Table of effective electron mass and band gap for crystals of space group Amm2

Calculations with r2SCAN, performed in GPAW, provide the effective electron mass and band gap of the 6 crystals of space group Amm2 tabulated below. The mean atomic mass is obtained from the formula of each compound and is therefore not an outcome of the calculations. These calculations do not establish that each of the crystals can be prepared, and some have so far been described only on paper.

```
crystal     electron mass (mₑ)  band gap (eV)  mean atomic mass (u)
BaTi2SnO6                 0.96            2.0                  44.8
SrCaTi2O6                 0.69            2.5                  31.9
Zr3GeO8                   0.77            3.3                  39.5
SnAs2H5CI3                0.46            1.0                  55.5
SnP2H5CI3                 0.33            1.3                  48.2
Sr2TiPbO6                 0.50            1.3                  52.6
```

The mean atomic mass and the band gap show a broad tendency to run in opposite directions. Crystals with a higher mean atomic mass mostly have a smaller band gap. Against this tendency, Zr3GeO8 has a higher mean atomic mass than SrCaTi2O6 (39.5 u and 31.9 u) but a larger band gap (3.3 eV and 2.5 eV).